Crystals of space group P-3m1: calculated band gap and formation energy

For 9 crystals of space group P-3m1, the band gap and formation energy were calculated with PBEsol using ABINIT 10.8.3, and the values are given below.

```
crystal,band gap (eV),formation energy (eV/atom)
K3I2Cl,3.780,-1.747
YbIn2Sb2,0.000,-0.253
Hf2AlRu3,0.000,-0.768
CsMo2BO8,3.432,-1.866
Cs3Sb2Br9,1.759,-1.341
Ba3ZrTi2O9,2.141,-3.267
Al2GaInSe6,0.000,-0.531
Ta2WC3,0.000,-0.381
Nb2CN,0.000,-0.956
```

Where the band gap is larger, the formation energy is mostly lower. An exception is found in K3I2Cl and Ba3ZrTi2O9: the band gap of K3I2Cl is larger (3.780 eV against 2.141 eV), yet its formation energy is higher (-1.747 eV/atom against -3.267 eV/atom). The lowest formation energy was calculated for Ba3ZrTi2O9 and the highest for YbIn2Sb2, with values of -3.267 eV/atom and -0.253 eV/atom respectively.